Using VASP with PBEsol, I calculated the distance to the site's neighbours and change in volume per atom of 15 point defects in crystals that contain strontium, and these are the values.

| crystal | crystal structure | defect | mean distance to neighbours (Å) | change in volume (%) |
|---|---|---|---|---|
| SrC2S2N2 | C2/c | Y-doped, cell of 28 atoms | 2.381 | -4.335 |
| SrO | rock salt | Cd-doped, cell of 32 atoms | 2.521 | -1.540 |
| Sr2Si | Pnma | 25% P | 3.354 | -1.471 |
| Sr2NCl | R-3m | O-doped, +1% biaxial strain in the (0001) plane, cell of 28 atoms | 2.641 | -0.999 |
| SrMnSbF | P4/nmm | Fe-doped, cell of 32 atoms | 2.790 | -0.795 |
| SrTiO3 | cubic perovskite | 12.5% Ce | 2.691 | -0.160 |
| SrSnS3 | Pnma | 25% In | 2.625 | -0.099 |
| SrLiIn3P4 | P-43m | 16.7% Cd | 2.608 | 0.014 |
| SrCu2O3 | Cmmm | 5.56% N | 1.880 | 0.123 |
| SrPdPtAs2 | Cmme | Zn-doped, cell of 30 atoms | 2.547 | 0.145 |
| Sr5CdO6 | Pmmm | Pb-doped, cell of 24 atoms | 2.594 | 0.244 |
| SrCaH4 | P4/mmm | 12.5% O | 2.624 | 0.578 |
| SrCaOsH6 | F-43m | Re-doped, cell of 36 atoms | 1.778 | 0.896 |
| Sr2IN | R-3m | S-doped, cell of 28 atoms | 2.900 | 2.318 |
| SrCaIr3O8 | R3m | Cl-doped, cell of 26 atoms | 2.354 | 5.454 |

The largest distance to the site's neighbours I found is that of Sr2Si with 25% P (3.354 Å). The smallest distance to the site's neighbours is that of Re-doped SrCaOsH6 (1.778 Å). There is no clear pattern connecting the distance to the site's neighbours with the change in volume per atom in these data. The mean distance to the site's neighbours is 2.252 Å for the 3 crystals that contain calcium and 2.628 Å for the remaining ones.